For this exercise we calculated the minimum direct gaps of 9 crystals of space group P-4m2 with LDA, using Elk, and collected the results in the table. The crystal structures had been relaxed with PBE before these calculations. No calculation is behind the mean atomic mass. The formula of each crystal determines it.

| crystal | minimum direct gap (eV) | mean atomic mass (u) |
|---|---|---|
| GeSiC2 | 1.82 | 31.18 |
| ScNbO4 | 2.09 | 33.64 |
| AlInP2 | 1.37 | 50.94 |
| LuNbO4 | 1.93 | 55.31 |
| GaInP2 | 0.54 | 61.62 |
| Ga3AlAs4 | 0.30 | 66.98 |
| Zn3CdTe2S2 | 0.54 | 78.48 |
| GaAlSb2 | 0.17 | 85.06 |
| MgHgSe2 | 0.35 | 95.71 |

Compare the mean atomic mass with the minimum direct gap: where the first is higher, the second is usually smaller. Compare ScNbO4 with GeSiC2. Although ScNbO4 has the higher mean atomic mass of the two (33.64 u against 31.18 u), its minimum direct gap of 2.09 eV is larger than the 1.82 eV of GeSiC2. Of the crystals in the table, ScNbO4 has the largest minimum direct gap, 2.09 eV, and GaAlSb2 has the smallest, 0.17 eV.